For 18 crystals of two elements we give the elastic constant C11, elastic constant C13 and elastic constant C44. All values were computed with EAM using LAMMPS.

| crystal | structure | C11 (GPa) | C13 (GPa) | C44 (GPa) |
|---|---|---|---|---|
| Fe4Ni | I4/mmm | 238.9 | 191.62 | 157.19 |
| AgW4 | I4/mmm | 442.4 | 206.60 | 141.02 |
| Ni8W | I4/mmm | 320.2 | 181.90 | 139.69 |
| TiW2 | I4/mmm | 361.6 | 161.90 | 133.58 |
| Co2Cu | I4/mmm | 266.6 | 130.68 | 94.49 |
| Ag5Pd3 | I4/mmm | 201.3 | 115.06 | 56.24 |
| PdPt3 | R-3m | 373.8 | 218.47 | 56.03 |
| FeNi2 | CdI2 type | 281.2 | 76.33 | 55.33 |
| Co11Pd3 | P3m1 | 257.9 | 122.80 | 53.69 |
| Co9Cu5 | P3m1 | 243.2 | 86.17 | 52.63 |
| Fe4Ni3 | R-3m | 249.6 | 66.18 | 41.89 |
| TiAu8 | I4/mmm | 202.2 | 147.21 | 41.09 |
| FePd | NiAs type | 250.2 | 102.34 | 36.25 |
| NiAg | R-3m | 189.7 | 90.72 | 33.45 |
| Fe5Cu3 | R-3m | 207.6 | 73.63 | 30.50 |
| TaCu | WC type | 75.8 | 53.78 | 27.80 |
| Al2Pb | CdI2 type | 73.7 | 52.08 | 13.29 |
| ZrAl3 | I4/mmm | 69.6 | 62.14 | 8.99 |

The elastic constant C44 ranges from 8.99 GPa for ZrAl3 to 157.19 GPa for Fe4Ni. Crystals with a higher elastic constant C13 mostly have a higher elastic constant C44 as well.

The tendency does not hold for TiAu8 and FeNi2. Although TiAu8 has the higher elastic constant C13 of the two (147.21 GPa, 76.33 GPa), its elastic constant C44 of 41.09 GPa is lower than the 55.33 GPa of FeNi2. For the 3 crystals that contain tungsten, the mean elastic constant C44 is 138.10 GPa. The remaining crystals give 50.59 GPa.